# A look at maximum atomic spin moment and gap between filled and empty levels in point defects in crystals that contain aluminium

Here are 12 point defects in crystals that contain aluminium, with their maximum atomic spin moment and gap between filled and empty levels as calculated with HSE06 using VASP 6.6.1. These values rest on structures that had already been relaxed with a different method, r2SCAN.

```
crystal     crystal structure                                      defect  max. spin moment of an atom (μB)  gap between filled and empty levels (eV)
AlAgO2                   R-3m                   P-doped, cell of 52 atoms                               0.3                                     0.822
Li3AlGa2O6               C2/m                  Ni-doped, cell of 48 atoms                               0.9                                     1.975
ZnAl2O4                spinel                  Cu-doped, cell of 56 atoms                               0.8                                     2.462
LaAlO3                   R-3c                  Zn-doped, cell of 70 atoms                               0.1                                     0.379
Sc2AlInO6                  R3                In vacancy, cell of 39 atoms                               0.6                                     1.988
ScAl2GaN4                  Pm  Al vacancy (site 2 of 2), cell of 31 atoms                               0.6                                     1.279
Al2Ga4InP7                R3m   P vacancy (site 1 of 7), cell of 41 atoms                               0.1                                     0.000
Al4AsP3                  Amm2                  Sn-doped, cell of 48 atoms                               0.3                                     0.689
Al6P5N                   P31m            N interstitial, cell of 37 atoms                               0.3                                     1.296
Al2SiO5                   P-1  Al vacancy (site 3 of 4), cell of 31 atoms                               0.5                                     0.000
LuScAl2O6               P-3m1                   F-doped, cell of 30 atoms                               0.2                                     0.000
CaAl2O4                P2_1/m                                     3.12% P                               0.4                                     2.172
```

As a rule, maximum atomic spin moment and gap between filled and empty levels rise together in this table. The Al vacancy in Al2SiO5 and P-doped AlAgO2 go against this tendency. The Al vacancy in Al2SiO5 has the larger maximum atomic spin moment (0.5 μB against 0.3 μB), yet its gap between filled and empty levels is smaller than that of P-doped AlAgO2: 0.000 eV compared with 0.822 eV.